Density and Debye temperature across crystals of space group I-4m2 that contain arsenic

Calculations with PET-MAD-S 1.6 in UPET gave the density and Debye temperature listed here. The table holds 8 crystals of space group I-4m2 that contain arsenic.

```
crystal,density (g/cm³),elastic Debye temperature (K)
Al3AsP2,2.83,475.49
Al2GaSb2As,4.53,294.11
GaIn2As2N,5.89,298.95
GaIn2SbAs2,5.55,240.01
Al2Ga2B3As7,4.77,448.69
Al2InAs2P,4.07,348.22
Ga2InAs3,5.38,288.36
AlGa4As5,4.95,332.02
```

Crystals with a higher Debye temperature mostly have a lower density. Compare GaIn2As2N with Ga2InAs3. GaIn2As2N has the higher Debye temperature: 298.95 K against 288.36 K. Its density is higher, though: 5.89 g/cm³ against 5.38 g/cm³. Group the crystals. 5 of them contain aluminium, with a mean density of 4.23 g/cm³. The others give a mean of 5.61 g/cm³.